The table lists work function, mean nearest-neighbour distance and density of states near the Fermi level for 9 films that contain aluminium. I calculated all values with PBE in CP2K.

```
crystal,crystal structure,film,work function (eV),mean nearest-neighbour distance (Å),DOS within 0.2 eV of the Fermi level (states/eV per atom)
AlB2(11-20),P6/mmm,7.5 Å,4.9,1.9126,0.2
Al4CuRh(101),–,"8 Å, Rh at the surface",4.6,2.4613,0.4
Al3Pt2(10-10),–,"11 Å, Al at the surface",4.7,2.4876,0.3
Al2NiCu(110),P4/mmm,8.2 Å,4.7,2.4937,0.4
Ti2Al3WSi3(100),–,"8 Å, Al at the surface",3.5,2.6244,0.3
AlMoGe(001),–,"8 Å, Al at the surface",3.6,2.6532,0.8
TiAl2(001),–,"12 Å, Al at the surface",4.2,2.7154,0.5
TiAl(101),P4/mmm,13.9 Å,4.5,2.7855,1.1
SrAlGe(11-20),P-6m2,8.7 Å,3.8,2.8021,0.5
```

The work function is largest for AlB2(11-20), with 4.9 eV, and smallest for Ti2Al3WSi3(100), with 3.5 eV. Crystals with a larger work function mostly have a smaller mean nearest-neighbour distance. TiAl(101) and Ti2Al3WSi3(100) go against this. TiAl(101) has the larger work function (4.5 eV against 3.5 eV), yet its mean nearest-neighbour distance is larger: 2.7855 Å against 2.6244 Å.